We calculated the effective electron mass and band gap of 9 crystals that contain phosphorus with r2SCAN+D3(BJ), using VASP, and the results are listed below. Before running these calculations, we relaxed all structures with r2SCAN. Unlike the other columns, the mean atomic mass is taken from the formula and not from the calculations.

| crystal | structure | mean atomic mass (u) | electron mass (mₑ) | band gap (eV) |
|---|---|---|---|---|
| In3As2P | Pmm2 | 87.55 | 0.03 | 0.35 |
| In3SbP2 | I-4m2 | 88.03 | 0.03 | 0.30 |
| Cd2Sn2AsP3 | C2 | 78.76 | 0.05 | 0.57 |
| In6AsP5 | C222 | 76.56 | 0.06 | 0.87 |
| Ga5As4P | R3m | 67.93 | 0.07 | 1.13 |
| AlIn5P6 | Cm | 65.58 | 0.10 | 1.39 |
| Al5As4P | R3m | 46.56 | 0.32 | 1.74 |
| MgSiAsP | I2_12_12_1 | 39.57 | 0.34 | 1.56 |
| CsSnP | P4/nmm | 94.20 | 1.15 | 0.84 |

- Crystals with a larger effective electron mass tend to have a larger band gap as well, though not in every case.
- An example that breaks the pattern: CsSnP (effective electron mass 1.15 mₑ, band gap 0.84 eV) and AlIn5P6 (effective electron mass 0.10 mₑ, band gap 1.39 eV). Although the effective electron mass of CsSnP is larger, its band gap is smaller.
- Averaged over the 4 crystals that contain indium, the effective electron mass is 0.06 mₑ, compared with 0.39 mₑ for the rest.